For 16 crystals that contain oxygen, PBEsol calculations in Quantum ESPRESSO 7.5 yield the minimum direct gap and effective hole mass shown in the table. The crystal structures come from an earlier relaxation with PBE. The calculations do not produce the mean atomic mass. The formula determines it. Calculations like these leave open whether every listed crystal can be made, and some exist only on paper.

```
crystal      structure  minimum direct gap (eV)  mean atomic mass (u)  hole mass (mₑ)
Li2TaAsO6           R3                      3.0                 36.57           3.673
KClO3              R3m                      5.2                 24.51           3.256
MgCO3             R-3c                      5.6                 16.86           3.230
ZrTiO4         P-42_1m                      2.4                 33.85           2.517
AlIn3O6             R3                      1.6                 46.74           2.451
HfTiO4         P-42_1m                      2.4                 48.39           2.407
LaHfTaO6          P312                      4.3                 66.04           2.118
Cd2GeSnO6           R3                      0.5                 51.22           2.018
ZrGeO4          P2_1/c                      2.3                 37.98           1.923
KBrO3              R3m                      3.8                 33.40           1.888
Al3BiO6             R3                      2.7                 38.59           1.871
Li2TaNbO6           C2                      3.9                 38.37           1.570
LaBO3           P2_1/m                      4.4                 39.54           1.401
ScAlO3             R3c                      4.7                 23.99           1.096
Ba2Li2Mg2O5      P-3m1                      2.0                 37.92           1.085
ZrO2          fluorite                      3.7                 41.07           0.709
```

Li2TaAsO6 has the largest effective hole mass in the table, at 3.673 mₑ, and ZrO2 the smallest, at 0.709 mₑ. These results do not tie the mean atomic mass to the effective hole mass in any consistent way.